Gathered in the table are 15 crystals that contain fluorine, together with their band gaps as calculated with FLEUR MaX-R8.1 using revPBE. The structures had been optimised beforehand with PBE, a different method from that of the present calculations. Unlike the other entries, the mean atomic mass is taken from the formula rather than from the calculations.

| crystal | structure | mean atomic mass (u) | band gap (eV) |
|---|---|---|---|
| MgF2 | rutile | 21 | 7.1 |
| CaF2 | fluorite | 26 | 7.4 |
| Li2SnF6 | P-31m | 27 | 5.2 |
| FeCoF4 | Cmmm | 32 | 0.0 |
| CaCdF4 | P4/mmm | 38 | 4.3 |
| SrF2 | fluorite | 42 | 7.1 |
| InF3 | R-3c | 43 | 4.2 |
| CdF2 | fluorite | 50 | 3.1 |
| SrAgOF | P4/nmm | 58 | 0.4 |
| BaZnNF | P4/nmm | 59 | 1.6 |
| BaZnPF | P4/nmm | 63 | 0.5 |
| Hg2SnF6 | P-31m | 70 | 0.6 |
| BaZnAsF | P4/nmm | 74 | 0.3 |
| BaZnSbF | P4/nmm | 86 | 0.0 |
| Pb2ClOF | Cmme | 97 | 2.7 |

The data suggest that the band gap is generally smaller in crystals whose mean atomic mass is higher. One departure from the trend concerns Pb2ClOF and FeCoF4. Although the mean atomic mass of Pb2ClOF is higher, at 97 u compared with 32 u, its band gap is larger, 2.7 eV against 0.0 eV. The 4 crystals that contain barium have a mean band gap of 0.6 eV, compared with 3.8 eV for the remainder.